**Calculated distance to the site's neighbours and change in volume per atom for point defects in crystals that contain silicon**

Below you'll find distance to the site's neighbours and change in volume per atom of 12 point defects in crystals that contain silicon, as calculated with MACE-MPA-0 in MACE.

\begin{tabular}{lrrrr}
\hline
crystal & crystal structure & defect & mean distance to neighbours (Å) & change in volume (\%) \\
\hline
Al2SiGeO7 & Cm & 7.14\% F & 1.710 & 2.90 \\
Ga4SiSnO10 & Amm2 & 3.33\% N & 1.904 & 0.56 \\
Ge2SiN4 & I-42d & Sb-doped, cell of 28 atoms & 2.024 & 3.34 \\
Si3Ge3N8 & R3 & S-doped, cell of 28 atoms & 2.179 & 5.07 \\
Si7SnC8 & P3m1 & 14.3\% In & 2.198 & 6.07 \\
Si2Ge2SnC & P3m1 & P-doped, −2\% biaxial strain in the (0001) plane, cell of 24 atoms & 2.299 & -0.56 \\
SiGe & wurtzite & 12.5\% As & 2.471 & -0.65 \\
Si5Ge6Sn & P-4m2 & 20\% Al & 2.502 & 2.17 \\
Si4Ge & R3m & Sb-doped, cell of 30 atoms & 2.598 & 1.81 \\
Co2NiSi6 & P-3m1 & 25\% Al & 2.691 & 6.17 \\
Si3Sn & R3m & 4.76\% Bi & 2.723 & 2.54 \\
Pt4Si3Ge & Pm & 8.33\% In & 2.753 & 1.82 \\
\hline
\end{tabular}

- No clear trend links change in volume per atom to distance to the site's neighbours in this set.
- For SiGe with 12.5% As the change in volume per atom is −0.65 %, the smallest in the set, whereas Co2NiSi6 with 25% Al reaches 6.17 %, the largest.
- The change in volume per atom of Si7SnC8 with 14.3% In (6.07 %) is close to that of Co2NiSi6 with 25% Al (6.17 %). Their distance to the site's neighbours, however, is 2.198 Å and 2.691 Å respectively.